Listed below are the calculated Fermi velocity and volume per atom of 9 crystals that contain aluminium. All values come from BLYP calculations carried out in SIESTA.

| crystal | mean Fermi velocity (×10⁵ m/s) | volume per atom (Å³) |
|---|---|---|
| AlNi (CsCl type) | 7.06 | 12.64 |
| TaAl3 (Imm2) | 6.39 | 17.19 |
| TiAl3 (Imm2) | 4.88 | 17.03 |
| TiAl (P4/mmm) | 3.60 | 16.91 |
| TiAlNiCu (F-43m) | 3.10 | 13.70 |
| TiAl2Cu (R3m) | 3.07 | 16.04 |
| TiAl2Ag (R3m) | 2.80 | 17.77 |
| TiAlCuIr (F-43m) | 2.71 | 14.80 |
| AlCo3 (Immm) | 2.62 | 11.97 |

No clear connection between the volume per atom and the Fermi velocity can be seen among these crystals. The volume per atom ranges from 11.97 Å³ for AlCo3 to 17.77 Å³ for TiAl2Ag.

With BLYP, volumes are typically a little larger than measured, and densities correspondingly a little too low.